## Computed Young's modulus and elastic constant C11 for crystals of four elements

We worked through 9 crystals of four elements in Quantum ESPRESSO 7.5, computing the Young's modulus and elastic constant C11 of each with PBEsol, and the results went into the table below.

| crystal | structure | Young's modulus (GPa) | C11 (GPa) |
|---|---|---|---|
| Cd6Te3Se2S | P3m1 | 37 | 65.1 |
| LiAlGeO4 | I-4 | 86 | 80.9 |
| MgZn2CdO4 | P3m1 | 85 | 170.3 |
| Cd2SiGeN4 | P3m1 | 147 | 194.6 |
| Ba2ZnWO6 | Fm-3m | 165 | 199.9 |
| Li2NbBiO6 | R-3 | 192 | 226.6 |
| Ti2Pt2SiGe | R3m | 183 | 279.2 |
| AlGa3In2N6 | P31m | 220 | 293.6 |
| Ba2ZrTiO6 | P4mm | 233 | 305.3 |

Ba2ZrTiO6 stood out with the highest Young's modulus of the set, 233 GPa, and Cd6Te3Se2S with the lowest Young's modulus, 37 GPa. On the whole, Young's modulus and elastic constant C11 moved together here. Where the Young's modulus was higher, the elastic constant C11 was mostly higher. Take LiAlGeO4 and MgZn2CdO4. LiAlGeO4 had a higher Young's modulus (86 GPa vs. 85 GPa) but a lower elastic constant C11 (80.9 GPa vs. 170.3 GPa), which went against the trend. We grouped together the 3 crystals that contain cadmium. Their Young's modulus averaged 90 GPa, while the other crystals averaged 180 GPa.